Calculated distance to the site's neighbours and change in volume per atom of point defects in crystals that contain carbon

The table brings together 11 point defects in crystals that contain carbon and their distance to the site's neighbours and change in volume per atom, every figure the result of a calculation with r2SCAN, run in the unnamed plane-wave code.

```
crystal,crystal structure,defect,mean distance to neighbours (Å),change in volume (%)
Cr23C6,Fm-3m,"Fe-doped, cell of 29 atoms",2.47,-0.380
ZrHfCN,R3m,6.25% Pb,2.47,1.116
Sc2C,CdI2 type,"B-doped, cell of 27 atoms",2.35,1.666
ZrHfCO,R3m,"N-doped, cell of 28 atoms",2.33,-0.131
Zr4HfC2N3,R3m,"B-doped, cell of 30 atoms",2.33,0.781
Zr3Ta2C5,R-3m,"Ti-doped, cell of 30 atoms",2.27,-1.368
Nb5C2N3,Cm,"Ti-doped, cell of 30 atoms",2.23,-0.531
Nb3VC2,P3m1,12.5% N,2.17,-0.498
ThNi2B2C,I4/mmm,"Co-doped, cell of 30 atoms",2.07,-0.200
NbSi3C4,P3m1,"N-doped, cell of 32 atoms",1.95,-0.663
GeSn6C5,P3m1,"P-doped, cell of 36 atoms",1.79,-1.991
```

Where the change in volume per atom is larger, the distance to the site's neighbours is usually larger as well. The comparison of B-doped Zr4HfC2N3 with Fe-doped Cr23C6 goes against the trend. With 0.781 % to −0.380 %, B-doped Zr4HfC2N3 has the larger change in volume per atom, but with 2.33 Å to 2.47 Å, its distance to the site's neighbours is the smaller of the two. Co-doped ThNi2B2C and Ti-doped Zr3Ta2C5 break the pattern too: Co-doped ThNi2B2C has the larger change in volume per atom (−0.200 % against −1.368 %), yet its distance to the site's neighbours, at 2.07 Å, is smaller than that of Ti-doped Zr3Ta2C5 (2.27 Å).